**Table of change in volume per atom, maximum atomic spin moment and substitution energy for iron-doped crystals**

We calculated the change in volume per atom, maximum atomic spin moment and substitution energy of 7 iron-doped crystals with rVV10 in the unnamed code. The results are collected in the table below.

| crystal | crystal structure | defect | change in volume (%) | max. spin moment of an atom (μB) | substitution energy (eV) |
|---|---|---|---|---|---|
| MoTe2 | P6_3/mmc | Fe-doped, cell of 24 atoms | -0.10 | 2.133 | 1.42 |
| W4Te3Se5 | Pm | Fe-doped, cell of 24 atoms | -0.16 | 2.028 | 1.42 |
| MoS2 | P6_3/mmc | Fe-doped, cell of 24 atoms | -0.57 | 1.795 | 2.73 |
| NbMoTe4 | P-6m2 | Fe-doped, cell of 24 atoms | -0.62 | 1.791 | 1.21 |
| WS2 | P6_3/mmc | Fe-doped, cell of 24 atoms | -0.44 | 1.772 | 2.56 |
| SiS2 | CdI2 type | Fe-doped, cell of 27 atoms | -0.70 | 1.730 | 0.46 |
| NbWSe4 | P-6m2 | Fe-doped, cell of 24 atoms | -0.72 | 1.649 | 1.64 |

In general, the change in volume per atom is larger where the maximum atomic spin moment is larger, although there are exceptions. Fe-doped MoS2 and Fe-doped WS2 do not follow this tendency. Fe-doped MoS2 has the larger maximum atomic spin moment (1.795 μB against 1.772 μB), but its change in volume per atom is smaller (-0.57 % against -0.44 %). Among these crystals, the change in volume per atom ranges from -0.72 % for Fe-doped NbWSe4 to -0.10 % for Fe-doped MoTe2.

All defects here carry no charge. Their energies refer to atoms exchanged with the pure elements.